# Calculated substitution energy, distance to the site's neighbours and change in volume per atom for zirconium-doped crystals

Values of substitution energy, distance to the site's neighbours and change in volume per atom for 10 zirconium-doped crystals follow. They were calculated with LDA in VASP.

| crystal | crystal structure | defect | substitution energy (eV) | mean distance to neighbours (Å) | change in volume (%) |
|---|---|---|---|---|---|
| SnPbBi2O6 | R3 | Zr-doped, cell of 40 atoms | −5.4 | 2.121 | −0.13 |
| YScN2 | P3m1 | Zr-doped, cell of 36 atoms | −0.9 | 2.249 | −1.04 |
| NbAl3 | I4/mmm | Zr-doped, cell of 36 atoms | −0.1 | 2.827 | 1.09 |
| TiAl3Mo3 | R3 | Zr-doped, cell of 35 atoms | 0.6 | 2.802 | 1.17 |
| Nb | bcc | Zr-doped, cell of 32 atoms | 0.3 | 2.871 | 0.65 |
| Al2O3 | C2/m | Zr-doped, cell of 30 atoms | 2.5 | 2.026 | 2.87 |
| HfC | rock salt | Zr-doped, cell of 32 atoms | 0.2 | 2.305 | 0.29 |
| HfNbCN | R3m | Zr-doped, cell of 28 atoms | 0.2 | 2.261 | 0.31 |
| ScAlInN3 | P3m1 | Zr-doped, cell of 24 atoms | −3.7 | 2.229 | −0.35 |
| TiTaCo6 | P4/mmm | Zr-doped, cell of 32 atoms | 0.5 | 2.550 | 0.72 |

The highest substitution energy belongs to Zr-doped Al2O3, at 2.5 eV. The lowest substitution energy belongs to Zr-doped SnPbBi2O6, at −5.4 eV. On the whole, the change in volume per atom is larger where the substitution energy is higher. The trend does not hold for Zr-doped YScN2 and Zr-doped SnPbBi2O6. Zr-doped YScN2 has the higher substitution energy, −0.9 eV against −5.4 eV, but its change in volume per atom is smaller, −1.04 % against −0.13 %. Likewise, Zr-doped Nb has a higher substitution energy than Zr-doped NbAl3 (0.3 eV against −0.1 eV), and its change in volume per atom (0.65 %) is nonetheless smaller than that of Zr-doped NbAl3 (1.09 %).